## Mean nearest-neighbour distance and band gap for films that contain oxygen

Listed: mean nearest-neighbour distance and band gap of 6 films that contain oxygen. All values were calculated with vdW-DF2 in SIESTA.

| crystal | crystal structure | film | mean nearest-neighbour distance (Å) | band gap (eV) |
|---|---|---|---|---|
| TiIrO4(100) | I-4m2 | 3.9 Å | 1.9049 | 0.0 |
| Mg2ZnCuO4(001) | – | 9 Å, Cu at the surface | 2.1374 | 0.0 |
| MgZnO2(001) | – | 9 Å, Zn at the surface | 2.1420 | 1.3 |
| CaMg2ZnO4(001) | – | 9 Å, Ca at the surface | 2.1231 | 1.4 |
| Ta2O5(010) | Cmmm | 6.6 Å | 1.9572 | 1.8 |
| Mg2ZnSnO4(001) | – | 9 Å, Sn at the surface | 2.1379 | 1.9 |

For Mg2ZnCuO4(001) and Mg2ZnSnO4(001), the mean nearest-neighbour distances nearly coincide at 2.1374 Å and 2.1379 Å, whereas the band gap is 0.0 eV for Mg2ZnCuO4(001) and 1.9 eV for Mg2ZnSnO4(001). In this set, the mean nearest-neighbour distance and the band gap appear unrelated.